# Calculated values for crystals of space group I-4m2, c-axis lattice thermal conductivity at 300 K, elastic constant C44, shear modulus and volume per atom

The following table gives calculated c-axis lattice thermal conductivity at 300 K, elastic constant C44, shear modulus and volume per atom for 7 crystals of space group I-4m2. The calculations used PET-MAD-S 1.6 and were carried out in UPET.

```
crystal     c-axis lattice thermal conductivity at 300 K (W/(m K))  C44 (GPa)  shear modulus (GPa)  volume per atom (Å³)
AlB2N3                                                       138.3        249                  230                   7.3
MgZn4O5                                                       25.7         70                   42                  11.8
Ga2InBi2As                                                     3.5         31                   23                  30.8
AlGa2As3                                                      25.8         52                   40                  22.9
GaIn2P3                                                       35.0         50                   37                  23.8
Al2GaAs2P                                                     26.7         55                   42                  22.1
AlGa2N3                                                       90.6        170                  118                  11.1
```

The table shows a positive tendency between shear modulus and elastic constant C44. A higher shear modulus mostly comes with a higher elastic constant C44. The highest shear modulus in the table belongs to AlB2N3, and the lowest shear modulus belongs to Ga2InBi2As.